## Calculated elastic constant C12, lattice parameter a and elastic constant C13 of crystals of space group P3m1 that contain selenium

The table below lists the elastic constant C12, lattice parameter a and elastic constant C13 of 16 crystals of space group P3m1 that contain selenium. All values were calculated with PBEsol in VASP 6.6.1. Whether all of these crystals could be prepared was not shown by the calculations, and several existed only in theory.

| crystal | C12 (GPa) | a (Å) | C13 (GPa) |
|---|---|---|---|
| Pt2Te2SeS | 63 | 3.8725 | 44.6 |
| CdSn2Te2Se | 36 | 4.3215 | 43.1 |
| BeCd3TeSe3 | 40 | 4.2024 | 37.1 |
| Cd3HgTe2Se2 | 39 | 4.4540 | 32.5 |
| ZnCd3TeSe3 | 42 | 4.2999 | 35.4 |
| Pb4TeSeS2 | 53 | 5.0955 | 16.9 |
| ZnCdSe2 | 44 | 4.1283 | 38.7 |
| Mg3Se2S | 40 | 4.1267 | 34.9 |
| ZnCd5Te4Se2 | 37 | 4.4389 | 31.2 |
| BeCd2Se3 | 40 | 4.0613 | 41.5 |
| YAgSe2 | 48 | 4.1685 | 47.0 |
| Hg6SeS5 | 51 | 4.1920 | 42.2 |
| Cd5HgTe4Se2 | 37 | 4.5036 | 30.8 |
| Be3CdSeS3 | 48 | 3.6139 | 42.8 |
| Zn2CdHgSe4 | 44 | 4.1353 | 39.5 |
| Mg3CdSeS3 | 48 | 4.0872 | 40.2 |

Crystals with a larger lattice parameter a generally had a lower elastic constant C13. This did not hold for CdSn2Te2Se and Mg3Se2S. The lattice parameter a of CdSn2Te2Se, 4.3215 Å, exceeded that of Mg3Se2S, 4.1267 Å, but the elastic constant C13 of CdSn2Te2Se was higher, at 43.1 GPa against 34.9 GPa. Although the lattice parameter a of Mg3Se2S, 4.1267 Å, was close to that of YAgSe2, 4.1685 Å, their elastic constant C13 differed markedly, at 34.9 GPa and 47.0 GPa.